### Distance to the site's neighbours, change in volume per atom, density of states near the Fermi level and substitution energy in a set of sulfur-doped crystals

The table below gives the distance to the site's neighbours, change in volume per atom, density of states near the Fermi level and substitution energy of 8 sulfur-doped crystals. I calculated all values with PBEsol in the unnamed code.

```
crystal,crystal structure,defect,mean distance to neighbours (Å),change in volume (%),DOS within 0.4 eV of the Fermi level (states/eV per atom),substitution energy (eV)
Ti2N,I4_1/amd,"S-doped, cell of 30 atoms",2.23,3.40,0.501,2.52
Ta2F,Fmmm,"S-doped, cell of 36 atoms",2.27,1.07,0.658,1.75
TiC,rock salt,"S-doped, cell of 54 atoms",2.29,1.70,0.193,-0.53
Ti4MoN5,C2/m,"S-doped, cell of 30 atoms",2.37,3.87,0.417,2.41
TaNbMo4P6,Cm,"S-doped, cell of 24 atoms",2.46,-0.08,0.443,0.27
TiSe,NiAs type,"S-doped, cell of 36 atoms",2.48,-0.72,0.609,-0.69
Nb2AsP,Imm2,"S-doped, cell of 36 atoms",2.54,-0.67,0.273,-0.97
In7Sb2As5,C2/m,"S-doped, cell of 28 atoms",2.81,-1.76,0.457,-1.36
```

Of the crystals in the table, S-doped Ti4MoN5 has the largest change in volume per atom (3.87 %) and S-doped In7Sb2As5 the smallest (-1.76 %). As a tendency, the substitution energy and the change in volume per atom rise together: the crystals whose substitution energy is higher are mostly those whose change in volume per atom is larger. The tendency does not hold for S-doped Ti2N and S-doped Ti4MoN5. The substitution energy is 2.52 eV for S-doped Ti2N and 2.41 eV for S-doped Ti4MoN5, so it is higher for S-doped Ti2N, whereas the change in volume per atom of S-doped Ti2N (3.40 %) is smaller than that of S-doped Ti4MoN5 (3.87 %). Crystals that contain titanium, of which there are 4, average 2.06 % in change in volume per atom, while the others average -0.36 %.

All defects considered here are neutral. Their energies are given for atoms exchanged with the pure elements.